Below are the minimum direct gap and ionisation energy for 7 films with (11-20) faces. All values come from PBE+D4 calculations that I ran in VASP. Before these calculations, all structures had been relaxed with PBE.

| crystal | crystal structure | film | minimum direct gap (eV) | ionisation energy (eV) |
|---|---|---|---|---|
| AlBSb2(11-20) | R3m | 8.1 Å | 0.669 | 4.74 |
| GaInSbAs(11-20) | P3m1 | 8.7 Å | 0.959 | 4.89 |
| Sr2AgAuBi2(11-20) | P-6m2 | 9.8 Å | 0.256 | 3.82 |
| LiAlS2(11-20) | R3m | 3.8 Å | 3.618 | 6.44 |
| Zn2CdHgS4(11-20) | P3m1 | 10.0 Å | 1.487 | 5.87 |
| AlAgTe2(11-20) | R-3m | 8.2 Å | 2.226 | 5.54 |
| Al2CuAgO4(11-20) | P-6m2 | 5.8 Å | 1.121 | 4.79 |

Minimum direct gap and ionisation energy broadly move together. Most crystals with a larger minimum direct gap also have a higher ionisation energy. An example against the trend: AlAgTe2(11-20) has a larger minimum direct gap than Zn2CdHgS4(11-20), 2.226 eV compared with 1.487 eV, and still a lower ionisation energy, 5.54 eV compared with 5.87 eV. Averaged over the 3 crystals that contain silver, the ionisation energy is 4.72 eV, against 5.49 eV for the rest. No crystal in the table exceeds LiAlS2(11-20) in ionisation energy (6.44 eV), and none falls below Sr2AgAuBi2(11-20) (3.82 eV).